# Crystals of space group P3m1: lattice parameter a and density

Listed here are 8 crystals of space group P3m1 with their lattice parameter a and density, calculated at the PBE+D3 level using VASP. The mean atomic mass in the table is not a result of the calculations but follows from the chemical formula.

| crystal | a (Å) | mean atomic mass (u) | density (g/cm³) |
|---|---|---|---|
| GaIn3Te4 | 4.31 | 115.6 | 5.493 |
| Ga2In2TeSe3 | 4.01 | 91.7 | 5.262 |
| In4TeSe2S | 4.11 | 97.1 | 5.260 |
| In3AsP2 | 4.23 | 80.2 | 4.957 |
| Ga4TeSe2S | 3.84 | 74.6 | 4.832 |
| GaAlN2 | 3.16 | 31.2 | 4.695 |
| Al3SbAsP | 4.09 | 51.4 | 3.521 |
| Al4TeSe2S | 3.80 | 53.2 | 3.419 |

- As a tendency, the lattice parameter a and the mean atomic mass rise together: the crystals whose lattice parameter a is larger are mostly those whose mean atomic mass is higher.
- Al3SbAsP does not fit this tendency: its lattice parameter a is larger than that of Ga4TeSe2S (4.09 Å against 3.84 Å), yet its mean atomic mass is lower (51.4 u against 74.6 u).
- For Al4TeSe2S 3.80 Å, Ga4TeSe2S 3.84 Å, In4TeSe2S 4.11 Å, which varies only one element down a group of the periodic table, the lattice parameter a rises from each member to the next.